Below are the density of states near the Fermi level and substitution energy of 9 point defects in crystals that contain osmium. All values come from calculations with PBEsol in the unnamed code.

| crystal | crystal structure | defect | DOS within 0.4 eV of the Fermi level (states/eV per atom) | substitution energy (eV) |
|---|---|---|---|---|
| CsOs2O6 | Fd-3m | N-doped, cell of 36 atoms | 0.523 | 2.190 |
| LiOsO3 | R-3c | Na-doped, cell of 40 atoms | 0.540 | 0.814 |
| OsMo3 | Pm-3n | Au-doped, cell of 32 atoms | 0.962 | 0.652 |
| ThOs2B2 | Fddd | La-doped, cell of 30 atoms | 0.335 | 0.259 |
| ZrOs2 | P6_3/mmc | Hf-doped, cell of 36 atoms | 0.889 | 0.012 |
| Li2NbOsO6 | R-3 | Te-doped, cell of 40 atoms | 0.257 | −0.016 |
| ScOs2 | P6_3/mmc | Hf-doped, cell of 36 atoms | 0.897 | −0.030 |
| LuOs3B2 | P6/mmm | Ru-doped, cell of 36 atoms | 0.564 | −0.336 |
| ThOs2Si2 | I4/mmm | Ru-doped, cell of 25 atoms | 0.492 | −0.458 |

Between the density of states near the Fermi level and the substitution energy, no clear relation can be seen in these results. Averaged over the 3 crystals that contain oxygen, the substitution energy comes to 0.996 eV. For the others the mean is 0.017 eV. Among these crystals, N-doped CsOs2O6 has the highest substitution energy, at 2.190 eV, while Ru-doped ThOs2Si2 has the lowest, at −0.458 eV.

Here every defect is neutral, and atoms are exchanged with the pure elements when the energies are computed.